Crystals of space group C2/m compared by longitudinal speed of sound and volume per atom

For 7 crystals of space group C2/m we calculated longitudinal speed of sound and volume per atom with PET-OMat-S, using UPET 0.3.1, and collected the results in the table.

| crystal | longitudinal speed of sound (km/s) | volume per atom (Å³) |
|---|---|---|
| Hf2TaNbC4 | 6.54 | 11.9 |
| Ta5VC6 | 6.41 | 10.9 |
| NaFeS2O8 | 5.08 | 13.1 |
| ZnFeB8 | 8.76 | 8.2 |
| Sr3Ru2S7 | 4.49 | 21.9 |
| Nb3V2N5 | 6.82 | 10.2 |
| YGaInP3 | 4.88 | 20.8 |

Crystals with a larger volume per atom mostly have a lower longitudinal speed of sound. Compare Hf2TaNbC4 with Ta5VC6. With 11.9 Å³, Hf2TaNbC4 has a larger volume per atom than Ta5VC6 (10.9 Å³), and still its longitudinal speed of sound of 6.54 km/s is higher than that of Ta5VC6, which is 6.41 km/s. The volume per atom ranges from 8.2 Å³ for ZnFeB8 up to 21.9 Å³ for Sr3Ru2S7.